Effective hole mass and effective electron mass of crystals of space group P6_3mc

Here we list 11 crystals of space group P6_3mc together with their effective hole mass and effective electron mass. The values are results of r2SCAN+rVV10 calculations that we run in VASP. The mean atomic mass is not a calculated result. It follows from the formula.

```
crystal  hole mass (mₑ)  electron mass (mₑ)  mean atomic mass (u)
PbS               0.400                0.20                 119.6
PbO               1.311                0.53                 111.6
TaBiC2            0.466                0.52                 103.5
MoTeSe            1.088                0.55                 100.8
WSeS              0.730                0.51                  98.3
PtS2              1.954                0.32                  86.4
TaGaC2            0.687                0.41                  68.7
ZrS2              0.829                0.71                  51.8
SrSnO3            1.875                0.36                  50.9
NbGaC2            0.731                0.32                  46.7
ZrSiC2            0.906                0.49                  35.8
```

- At the top of the range for effective electron mass stands ZrS2 with 0.71 mₑ. At the bottom stands PbS with 0.20 mₑ.
- Across the table, effective electron mass and effective hole mass vary without a clear pattern between them.
- With 0.53 mₑ and 0.52 mₑ, PbO and TaBiC2 hardly differ in effective electron mass. Their effective hole masses, 1.311 mₑ and 0.466 mₑ, differ clearly.